Mean nearest-neighbour distance, density of states near the Fermi level and density for a set of crystals that contain silver

This table summarises the mean nearest-neighbour distance, density of states near the Fermi level and density of 16 crystals that contain silver. The values are not measured but were calculated with HSE06 in the unnamed plane-wave code. Unlike the other quantities, the mean atomic mass is not calculated but derived from the chemical formula.

\begin{tabular}{lrrrr}
\hline
crystal & mean nearest-neighbour distance (Å) & DOS within 0.2 eV of the Fermi level (states/eV per atom) & density (g/cm³) & mean atomic mass (u) \\
\hline
AgPt5 (P4/mmm) & 2.765 & 0.900 & 19.4 & 180.54 \\
AgPt3 (Cu3Au type) & 2.800 & 0.666 & 18.5 & 173.28 \\
TiCu4Ag (F-43m) & 2.567 & 0.475 & 8.4 & 68.32 \\
In2Ag2SnSb (P-4m2) & 2.905 & 0.369 & 7.5 & 114.31 \\
Al5Ag (C2/m) & 2.853 & 0.358 & 4.0 & 40.46 \\
Zr3Al3Ag2Pd (P-62m) & 2.678 & 0.339 & 6.8 & 75.20 \\
In2Ag (antifluorite) & 2.884 & 0.321 & 7.6 & 112.50 \\
AgPd2Sn (Heusler) & 2.790 & 0.311 & 10.9 & 109.86 \\
SrAg2Ge2 (I4/mmm) & 2.730 & 0.270 & 6.9 & 89.72 \\
InCuAg2 (I4/mmm) & 2.885 & 0.268 & 9.5 & 98.53 \\
AlAg2 (Cmcm) & 2.784 & 0.243 & 8.0 & 80.91 \\
InAg2 (Cmcm) & 2.945 & 0.243 & 9.5 & 110.19 \\
InAg5 (R32) & 2.954 & 0.239 & 9.9 & 109.03 \\
Ag2Au (Cmcm) & 2.896 & 0.236 & 12.9 & 137.57 \\
Cu3Ag (I4/mmm) & 2.670 & 0.232 & 9.2 & 74.63 \\
CuAg2 (I4/mmm) & 2.748 & 0.226 & 9.7 & 93.10 \\
\hline
\end{tabular}

The density of states near the Fermi level is highest for AgPt5, at 0.900 states/eV per atom, and lowest for CuAg2, at 0.226 states/eV per atom. The table offers no clear connection between the density of states near the Fermi level of a crystal and its mean atomic mass.